Below are 13 crystals of space group Pm that contain antimony with their volume per atom and density. The values come from calculations with PBEsol, run in VASP. The mean atomic mass is not a calculated result. It follows from the formula.

| crystal | mean atomic mass (u) | volume per atom (Å³) | density (g/cm³) |
|---|---|---|---|
| VSbO5 | 36 | 12.66 | 4.73 |
| Al3GaSbAs3 | 62 | 24.33 | 4.24 |
| AlInSbP | 74 | 27.13 | 4.51 |
| Ga5InSb3P3 | 77 | 24.92 | 5.12 |
| Al5InSb5As | 78 | 29.06 | 4.45 |
| Ga4SbAs3 | 78 | 24.11 | 5.38 |
| Ga2In2SbAs2P | 84 | 26.04 | 5.35 |
| AlInSbAs | 85 | 28.56 | 4.92 |
| Al2GaIn2Sb3As2 | 87 | 28.62 | 5.04 |
| GaIn2SbAsP | 88 | 27.41 | 5.32 |
| GaIn2BSb4 | 100 | 28.19 | 5.87 |
| In4Sb2AsP | 101 | 30.60 | 5.49 |
| Cd3Pd3Sb2 | 113 | 19.21 | 9.73 |

- The density is highest for Cd3Pd3Sb2 (9.73 g/cm³) and lowest for Al3GaSbAs3 (4.24 g/cm³).
- In general, the higher the density, the higher the mean atomic mass.
- Compare Ga4SbAs3 and Al2GaIn2Sb3As2. The density is higher for Ga4SbAs3 (5.38 g/cm³) than for Al2GaIn2Sb3As2 (5.04 g/cm³). The mean atomic mass is lower for Ga4SbAs3 (78 u) than for Al2GaIn2Sb3As2 (87 u).
- Al2GaIn2Sb3As2 is less dense than Ga4SbAs3, although its atoms are heavier. The reason is the room they take. The volume per atom is 28.62 Å³ for Al2GaIn2Sb3As2, against 24.11 Å³ for Ga4SbAs3. Density is mean atomic mass over volume per atom.